We calculated band gaps for 10 crystals that contain gallium with LDA, running GPAW. The values follow. The structures used here had been relaxed with PBE+D3(BJ). The mean atomic masses are fixed by the formulas and were not calculated.

| crystal | structure | mean atomic mass (u) | band gap (eV) |
|---|---|---|---|
| GaBiTe4 | P2/m | 131.52 | 0.00 |
| Ga2Te2Se | R-3m | 94.72 | 0.00 |
| Ga3InS4 | P3m1 | 56.53 | 1.06 |
| GaSe | rock salt | 74.35 | 0.00 |
| Al2GaInSe6 | Cm | 71.23 | 0.35 |
| Ga3InTe4 | P3m1 | 104.30 | 0.00 |
| VGaSe2O2 | P-6m2 | 51.77 | 0.00 |
| Al3Ga5S8 | P3m1 | 42.88 | 1.13 |
| Ga3InSe4 | P3m1 | 79.98 | 0.41 |
| AlGa3B2N6 | P-6m2 | 28.48 | 1.69 |

Where the mean atomic mass is higher, the band gap is mostly smaller. An exception is Ga3InSe4. Its mean atomic mass, 79.98 u, is higher than that of VGaSe2O2, 51.77 u, but its band gap, 0.41 eV, is larger than the 0.00 eV of VGaSe2O2. The band gap falls at every step of Ga3InS4 1.06 eV, Ga3InSe4 0.41 eV, Ga3InTe4 0.00 eV, where a single element is replaced by the next one down its group. Split by whether they contain aluminium, the crystals give mean band gaps of 1.06 eV for the 3 that do and 0.21 eV for the others.